Calculated mean nearest-neighbour distance, surface energy and minimum direct gap for films with (010) faces

The table below lists the mean nearest-neighbour distance, surface energy and minimum direct gap of 11 films with (010) faces, calculated with HSE06 in VASP.

\begin{tabular}{lrrrrr}
\hline
crystal & crystal structure & film & mean nearest-neighbour distance (Å) & surface energy (J/m²) & minimum direct gap (eV) \\
\hline
Al4Sb2AsP(010) & Cm & 8.3 Å & 2.4454 & 0.7 & 1.832 \\
InAlN2(010) & Pna2\_1 & 6.6 Å & 1.8897 & 1.9 & 2.436 \\
CaAl2O4(010) & P2\_1/m & 7.5 Å & 1.9288 & 1.0 & 5.319 \\
Al4GaAsP4(010) & Cm & 3.9 Å & 2.2958 & 0.7 & 3.041 \\
SiGeN2O(010) & Cc & 5.6 Å & 1.6619 & 2.0 & 3.584 \\
Al2BAs3(010) & Imm2 & 5.7 Å & 2.2429 & 1.1 & 1.037 \\
Al3Ga3Sb2As3P(010) & Cm & 6.1 Å & 2.4526 & 0.7 & 1.140 \\
ZnInAgTe3(010) & Cm & 4.5 Å & 2.6427 & 0.2 & 2.317 \\
AlGa2As2P(010) & Imm2 & 17.8 Å & 2.3926 & 0.7 & 2.184 \\
KTlO(010) & C2/m & 3.6 Å & 2.4436 & 0.3 & 2.501 \\
NbAlO4(010) & P2\_12\_12 & 4.9 Å & 1.8233 & 1.0 & 4.208 \\
\hline
\end{tabular}

There is a broad tendency for the mean nearest-neighbour distance to move opposite to the surface energy, so that a higher surface energy mostly comes with a smaller mean nearest-neighbour distance. Compare Al3Ga3Sb2As3P(010) with KTlO(010). The former has the higher surface energy, 0.7 J/m² against 0.3 J/m², but its mean nearest-neighbour distance is larger, 2.4526 Å against 2.4436 Å. Of the crystals in the table, SiGeN2O(010) has the highest surface energy, at 2.0 J/m², and ZnInAgTe3(010) has the lowest, at 0.2 J/m².